Properties of crystals of space group Cm: formation energy and minimum direct gap

Listed here are 12 crystals of space group Cm with their formation energy and minimum direct gap. The values were calculated with PBE, using VASP. The column of mean atomic mass is fixed by the formula of each crystal and is not a computed result.

```json
[
  {"crystal": "Al3B3Bi2SbAs3", "mean atomic mass (u)": 73, "formation energy (eV/atom)": 0.13, "minimum direct gap (eV)": 0.4},
  {"crystal": "RbAgAu6S4", "mean atomic mass (u)": 125, "formation energy (eV/atom)": -0.14, "minimum direct gap (eV)": 1.0},
  {"crystal": "Al2GaInSb4", "mean atomic mass (u)": 91, "formation energy (eV/atom)": -0.14, "minimum direct gap (eV)": 0.2},
  {"crystal": "AlGa2SbP2", "mean atomic mass (u)": 58, "formation energy (eV/atom)": -0.34, "minimum direct gap (eV)": 0.8},
  {"crystal": "Al4Ga3As6P", "mean atomic mass (u)": 57, "formation energy (eV/atom)": -0.44, "minimum direct gap (eV)": 1.2},
  {"crystal": "AlGa5N6", "mean atomic mass (u)": 38, "formation energy (eV/atom)": -0.62, "minimum direct gap (eV)": 2.1},
  {"crystal": "BeCdSeS", "mean atomic mass (u)": 58, "formation energy (eV/atom)": -0.69, "minimum direct gap (eV)": 1.7},
  {"crystal": "Sc2AlIn2BN6", "mean atomic mass (u)": 37, "formation energy (eV/atom)": -0.79, "minimum direct gap (eV)": 1.4},
  {"crystal": "Mg3CdO4", "mean atomic mass (u)": 31, "formation energy (eV/atom)": -2.22, "minimum direct gap (eV)": 1.8},
  {"crystal": "KZrTiBiO6", "mean atomic mass (u)": 48, "formation energy (eV/atom)": -2.49, "minimum direct gap (eV)": 3.1},
  {"crystal": "Sc3GaO6", "mean atomic mass (u)": 30, "formation energy (eV/atom)": -3.03, "minimum direct gap (eV)": 3.7},
  {"crystal": "Y2HfSiO7", "mean atomic mass (u)": 45, "formation energy (eV/atom)": -3.38, "minimum direct gap (eV)": 4.8}
]
```

Of the crystals listed, Y2HfSiO7 has the largest minimum direct gap, at 4.8 eV, and Al2GaInSb4 the smallest, at 0.2 eV. On the whole, the formation energy is lower where the minimum direct gap is larger. The tendency does not hold for AlGa5N6 and Sc2AlIn2BN6. With a minimum direct gap of 2.1 eV, AlGa5N6 exceeds Sc2AlIn2BN6 (1.4 eV), while its formation energy of −0.62 eV/atom is higher than the −0.79 eV/atom of Sc2AlIn2BN6. Crystals that contain oxygen, 4 in number, show a mean minimum direct gap of 3.4 eV, compared with 1.1 eV for the rest.